## Values of surface energy and mean nearest-neighbour distance for a set of films with (311) faces

Below are the surface energy and mean nearest-neighbour distance of 9 films with (311) faces, all calculated with PET-OMAD-S in UPET 0.3.1.

```
crystal,crystal structure,film,surface energy (J/m²),mean nearest-neighbour distance (Å)
Sr(311),bcc,9.4 Å,0.3,3.9417
In(311),fcc,9.7 Å,0.5,3.1484
LiCd(311),Fd-3m,7.8 Å,0.8,2.7411
Al(311),fcc,3.6 Å,1.2,2.7917
Pd(311),fcc,10.5 Å,1.8,2.6690
SrB6(311),Pm-3m,3.8 Å,2.1,1.8242
Nb(311),bcc,5.5 Å,2.6,2.6903
Rh(311),fcc,3.4 Å,2.6,2.5194
W(311),bcc,6.7 Å,4.0,2.5834
```

There is a tendency for a larger mean nearest-neighbour distance to come with a lower surface energy. Compare W(311) with SrB6(311). The mean nearest-neighbour distance of W(311) is larger (2.5834 Å against 1.8242 Å), and still its surface energy of 4.0 J/m² is higher than that of SrB6(311), which is 2.1 J/m². LiCd(311) and Nb(311) have nearly the same mean nearest-neighbour distance (2.7411 Å and 2.6903 Å), but clearly different values of the surface energy: 0.8 J/m² against 2.6 J/m². Of all the crystals here, Sr(311) has the largest mean nearest-neighbour distance (3.9417 Å) and SrB6(311) the smallest (1.8242 Å).